## Density, lattice parameter b and volume per atom for a set of crystals of space group P2/m that contain sulfur

The table lists 12 crystals of space group P2/m that contain sulfur with their density, lattice parameter b and volume per atom. We calculate all values with SevenNet-0 in SevenNet 0.13.0.

\begin{tabular}{lrrr}
\hline
crystal & density (g/cm³) & b (Å) & volume per atom (Å³) \\
\hline
Pb6SeS5 & 7.431 & 4.2733 & 27.6 \\
Sn4TeSeS2 & 5.615 & 4.2520 & 27.6 \\
Sn6SeS5 & 5.154 & 4.1579 & 25.5 \\
HgSnPb2S4 & 7.125 & 4.0917 & 25.1 \\
NaCrTeS4 & 3.325 & 3.6418 & 23.6 \\
Ge6SeS5 & 4.439 & 3.8485 & 21.0 \\
TaNb3S8 & 4.746 & 3.3840 & 20.9 \\
La4SeSO4 & 5.942 & 4.0870 & 20.4 \\
Mg2ZnCd3S6 & 4.488 & 3.8080 & 19.8 \\
NiCuSe2S2 & 5.410 & 3.6884 & 17.6 \\
Cr2CuS4 & 4.148 & 3.4950 & 16.9 \\
Sc4S3O3 & 3.406 & 3.3750 & 15.8 \\
\hline
\end{tabular}

The volume per atom and the lattice parameter b tend to rise together. A larger volume per atom usually goes with a larger lattice parameter b. An exception is NaCrTeS4 against La4SeSO4. Its volume per atom is larger (23.6 Å³ against 20.4 Å³), yet its lattice parameter b is smaller (3.6418 Å against 4.0870 Å). The mean volume per atom is 26.1 Å³ for the 3 crystals that contain tin and 20.4 Å³ for all others. We cannot tell from these calculations whether all the crystals can be made. Some of them are so far only on paper.